## Point defects in crystals that contain silicon: density of states near the Fermi level and maximum shift of a host atom

Here are calculated values for 8 point defects in crystals that contain silicon, covering density of states near the Fermi level and maximum shift of a host atom, obtained with r2SCAN using the unnamed code.

| crystal | crystal structure | defect | DOS within 0.4 eV of the Fermi level (states/eV per atom) | max. shift of a host atom (Å) |
|---|---|---|---|---|
| Si8Ge5Sn | R3m | Ge interstitial, cell of 43 atoms | 0.12 | 1.73 |
| LaFeSi | P4/nmm | La interstitial, cell of 25 atoms | 0.65 | 0.34 |
| Si3Sn | R-3m | Si vacancy (next to 4 Si), cell of 31 atoms | 0.15 | 0.31 |
| Ti3NbSi4 | Pmmm | Nb-on-Ti antisite (next to 8 Si and 4 Ti), cell of 32 atoms | 0.56 | 0.05 |
| Ti2MoSi6 | C222 | O interstitial, cell of 37 atoms | 0.29 | 0.34 |
| Ni7PdSi4Ge4 | Pm | Pd-on-Ge antisite (next to 6 Ni and 2 Si), cell of 32 atoms | 0.30 | 0.22 |
| TiSi | Cmmm | H interstitial, cell of 33 atoms | 0.53 | 0.38 |
| LiAlSi | P4/nmm | Li-on-Al antisite, cell of 24 atoms | 0.19 | 0.14 |

The density of states near the Fermi level is highest for the La interstitial in LaFeSi, at 0.65 states/eV per atom, and lowest for the Ge interstitial in Si8Ge5Sn, at 0.12 states/eV per atom. Comparing the density of states near the Fermi level with the maximum shift of a host atom row by row, no consistent pattern shows up. Splitting the table, the 3 crystals that contain titanium come to a mean density of states near the Fermi level of 0.46 states/eV per atom, and the others to 0.28 states/eV per atom.